For 7 point defects in crystals that contain silicon we calculated the maximum atomic spin moment and maximum gap near the Fermi level with LDA in Quantum ESPRESSO, and the table collects those values. One thing to keep in mind: the structures were relaxed beforehand with a different method, PBE.

```
crystal  crystal structure                                      defect  max. spin moment of an atom (μB)  max. gap near the Fermi level (eV)
ZrSiC2                 R3m                Si vacancy, cell of 27 atoms                               0.0                               0.803
SiC                 P6_3mc  Si vacancy (site 1 of 2), cell of 31 atoms                               0.0                               0.811
Si2GeN4                 Pm                  Sb-doped, cell of 28 atoms                               0.2                               1.595
SiO2                    C2                  Sb-doped, cell of 24 atoms                               0.2                               3.501
LiSi2N3             Cmc2_1                  Sb-doped, cell of 36 atoms                               0.2                               1.938
Si3N4                I-43d                Si vacancy, cell of 27 atoms                               0.4                               3.346
SiGeN2O                 Cm                Si vacancy, cell of 29 atoms                               0.6                               2.312
```

So maximum atomic spin moment and maximum gap near the Fermi level tend to rise together, and a larger maximum atomic spin moment generally means a larger maximum gap near the Fermi level. Against the trend, the Si vacancy in SiGeN2O has a larger maximum atomic spin moment than Sb-doped SiO2, 0.6 μB against 0.2 μB, and a maximum gap near the Fermi level that is smaller, 2.312 eV against 3.501 eV. Among these crystals, Sb-doped SiO2 has the largest maximum gap near the Fermi level, 3.501 eV, while the Si vacancy in ZrSiC2 has the smallest, 0.803 eV.